In this section I turn to 10 films with (001) faces. Their density of states near the Fermi level, work function and surface energy, as listed below, come from calculations with PBEsol that I carried out in Quantum ESPRESSO 7.5.

\begin{tabular}{lrrrrr}
\hline
crystal & crystal structure & film & DOS within 0.2 eV of the Fermi level (states/eV per atom) & work function (eV) & surface energy (J/m²) \\
\hline
HfC(001) & rock salt & 11.6 Å & 0.15 & 4.27 & 1.965 \\
MoSi2(001) & I4/mmm & 11.7 Å & 0.34 & 4.48 & 2.632 \\
CoPtSiGe(001) & P2\_1 & 11.0 Å & 0.43 & 5.19 & 1.096 \\
ZrTi4N5(001) & I4/m & 8.6 Å & 0.46 & 2.70 & 1.479 \\
Li(001) & fcc & 15.1 Å & 0.51 & 3.18 & 0.523 \\
ZrNi(001) & Cmcm & 10.1 Å & 0.84 & 3.96 & 2.106 \\
NiS(001) & rock salt & 9.3 Å & 0.89 & 5.19 & 0.579 \\
W3Mo2(001) & C2/m & 5.0 Å & 0.97 & 3.91 & 3.681 \\
TiSi(001) & Pnma & 5.0 Å & 1.22 & 4.37 & 2.651 \\
Hf2Au(001) & I4/mmm & 11.6 Å & 1.40 & 4.13 & 2.905 \\
\hline
\end{tabular}

If I take only the 3 crystals that contain silicon, the mean work function comes to 4.68 eV. The remaining crystals give a mean of 3.91 eV. Between density of states near the Fermi level and work function the table shows no evident connection.